I calculated the band gap and maximum atomic spin moment of 9 crystals of space group C2 that contain oxygen with PBE in CP2K and list the results in the table below. The mean atomic mass in the table is not a result of the calculations but follows directly from each formula.

| crystal | band gap (eV) | max. spin moment of an atom (μB) | mean atomic mass (u) |
|---|---|---|---|
| KCrP2O7 | 1.97 | 3.078 | 24 |
| KCrAs2O7 | 1.61 | 3.043 | 32 |
| Li4IrRuO6 | 0.00 | 1.777 | 35 |
| HfV2O6 | 0.00 | 1.041 | 42 |
| V2MnAuO7 | 0.55 | 3.793 | 42 |
| V2FeAuO7 | 0.63 | 4.131 | 42 |
| YTiTa2O8 | 0.17 | 1.028 | 52 |
| Ti3Sn3S2O2 | 0.00 | 0.862 | 60 |
| Ti3Pb3S2O2 | 0.00 | 0.941 | 86 |

I find the largest maximum atomic spin moment for V2FeAuO7 and the smallest for Ti3Sn3S2O2, at 4.131 μB and 0.862 μB respectively. Crystals with a larger band gap tend to have a larger maximum atomic spin moment as well. An exception is found for KCrP2O7 and V2FeAuO7: the band gap of KCrP2O7 is larger (1.97 eV against 0.63 eV), yet its maximum atomic spin moment is smaller (3.078 μB against 4.131 μB). I find a mean maximum atomic spin moment of 0.944 μB for the 3 crystals that contain titanium, and of 2.811 μB for all others.